Crystals of space group P3m1 compared by density, mean nearest-neighbour distance and density of states near the Fermi level

This table covers 13 crystals of space group P3m1. It shows density, mean nearest-neighbour distance and density of states near the Fermi level. Each value is an LDA result from GPAW 26.7.0.

```
crystal    density (g/cm³)  mean nearest-neighbour distance (Å)  DOS within 0.2 eV of the Fermi level (states/eV per atom)
NbVTeS3              5.423                                 2.43                                                        0.9
NbReTeS3             7.589                                 2.46                                                        0.6
ZrWTeSe3             8.027                                 2.62                                                        0.5
InAuSb2              7.693                                 2.66                                                        0.5
NbMoSe2S2            6.094                                 2.45                                                        0.5
WMoC                13.415                                 2.09                                                        0.5
Hf2GeSnC2            8.941                                 2.19                                                        0.3
AlSbAsN              4.973                                 2.14                                                        0.3
GePbTeC              8.479                                 2.25                                                        0.2
GaBAsP               4.711                                 2.14                                                        0.1
Si7C                 2.522                                 2.17                                                        0.1
Ga3AsPN              5.134                                 2.18                                                        0.1
B2AsN                4.862                                 1.71                                                        0.0
```

At the top of the range is InAuSb2, with the largest mean nearest-neighbour distance: 2.66 Å. At the bottom is B2AsN, with 1.71 Å. Mean nearest-neighbour distance and density of states near the Fermi level tend to move together. Where the mean nearest-neighbour distance is larger, the density of states near the Fermi level is mostly higher.

Take GePbTeC and WMoC. GePbTeC has the larger mean nearest-neighbour distance, 2.25 Å against 2.09 Å. But its density of states near the Fermi level is lower, 0.2 states/eV per atom against 0.5 states/eV per atom. A similar mean nearest-neighbour distance does not mean a similar density of states near the Fermi level. NbVTeS3 and NbMoSe2S2 show this: 2.43 Å and 2.45 Å, but 0.9 states/eV per atom and 0.5 states/eV per atom.